## Crystals that contain selenium: minimum optical phonon frequency, Grüneisen parameter, entropy at 298 K and elastic constant C13

The table lists 9 crystals that contain selenium. For each one it gives the minimum optical phonon frequency, Grüneisen parameter, entropy at 298 K and elastic constant C13. All values were calculated with r2SCAN in VASP.

| crystal | min. optical phonon at Γ (cm⁻¹) | Grüneisen parameter at 300 K | entropy at 298 K (J/(K·mol of atoms)) | C13 (GPa) |
|---|---|---|---|---|
| HfSe (WC type) | 210 | 1.6 | 33 | 102.92 |
| ZrSe (WC type) | 227 | 1.5 | 30 | 91.06 |
| VSe (WC type) | 294 | 1.7 | 27 | 83.14 |
| TiSe (WC type) | 254 | 1.6 | 27 | 79.30 |
| InCuSe2 (I-42d) | 55 | 0.9 | 40 | 52.52 |
| Be2TeSe (I-42d) | 117 | 0.9 | 24 | 45.41 |
| Cd2TeSe (I-42d) | 38 | 0.5 | 46 | 40.36 |
| Mg2TeSe (I-42d) | 68 | 0.6 | 35 | 37.64 |
| SiSe2 (I-42d) | 72 | 0.5 | 32 | 23.79 |

Crystals with a higher elastic constant C13 tend to have a larger Grüneisen parameter as well. Take HfSe and VSe. The elastic constant C13 of HfSe is higher (102.92 GPa vs. 83.14 GPa), but its Grüneisen parameter is smaller (1.6 vs. 1.7). This goes against the trend.